For 7 crystals of space group Pm, the density, formation energy, volume per atom and band gap were calculated with PBE. The calculations were done in VASP 6.6.1. The table shows the results.

```
crystal        density (g/cm³)  formation energy (eV/atom)  volume per atom (Å³)  band gap (eV)
Pt2SiGe                 13.014                     -0.4949                  15.7           0.00
Al3In3Co2Cu2             6.732                     -0.1456                  16.5           0.00
ZrSiGe3SnN8              4.894                     -0.2841                  13.8           1.39
Si5Ge2SnC4               4.375                      0.5548                  14.3           0.00
AlIn5P6                  4.286                     -0.2882                  25.4           0.77
Zr3Si4SnS2O14            4.248                     -2.5154                  12.9           1.67
AlGaB2N4                 4.227                     -0.6731                   8.6           3.83
```

The density of AlIn5P6 (4.286 g/cm³) is almost equal to that of AlGaB2N4 (4.227 g/cm³). Yet the band gap differs clearly, with 0.77 eV for AlIn5P6 and 3.83 eV for AlGaB2N4. Most crystals with a higher density show a smaller band gap. This does not have to hold for every pair. Comparing ZrSiGe3SnN8 and Si5Ge2SnC4 shows an exception. The density is higher for ZrSiGe3SnN8 (4.894 g/cm³) than for Si5Ge2SnC4 (4.375 g/cm³). The band gap, however, is larger for ZrSiGe3SnN8 (1.39 eV) than for Si5Ge2SnC4 (0.00 eV).